We calculated outward shift of the neighbours, defect formation energy and maximum shift of a host atom for 7 point defects in crystals that contain nickel with PET-OMat-S. UPET was used for all runs. The results are listed below.

\begin{tabular}{lrrrrr}
\hline
crystal & crystal structure & defect & mean outward shift of neighbours (Å) & defect formation energy (eV) & max. shift of a host atom (Å) \\
\hline
Zn3Ni2Si & Fd-3m & Ni vacancy, cell of 23 atoms & -0.04 & 1.52 & 0.069 \\
Al3CoNiIr & P4mm & Co vacancy, cell of 23 atoms & -0.02 & 1.20 & 0.055 \\
Ni4SiGe & Pmn2\_1 & Si-on-Ni antisite (site 4 of 4), cell of 24 atoms & -0.02 & 1.45 & 0.299 \\
FeCo2Ni4Pt & P-4m2 & Co-on-Fe antisite, cell of 32 atoms & -0.01 & 0.20 & 0.019 \\
AlCoNi & P3m1 & Ni-on-Co antisite, cell of 27 atoms & 0.01 & -0.25 & 0.017 \\
ZnNi2Ge & Heusler & Ni-on-Zn antisite, cell of 32 atoms & 0.02 & 0.08 & 0.068 \\
LaNiSi & I4\_1md & Si-on-Ni antisite, cell of 30 atoms & 0.04 & -0.37 & 0.079 \\
\hline
\end{tabular}

- The largest outward shift of the neighbours is found for the Si-on-Ni antisite in LaNiSi, with 0.04 Å. The smallest is found for the Ni vacancy in Zn3Ni2Si, with −0.04 Å.
- The defect formation energy and the outward shift of the neighbours tend to move in opposite directions in this table.
- The Ni-on-Zn antisite in ZnNi2Ge and the Ni-on-Co antisite in AlCoNi go against this tendency. The Ni-on-Zn antisite in ZnNi2Ge has the higher defect formation energy of the two (0.08 eV against −0.25 eV). Yet its outward shift of the neighbours is larger: 0.02 Å against 0.01 Å.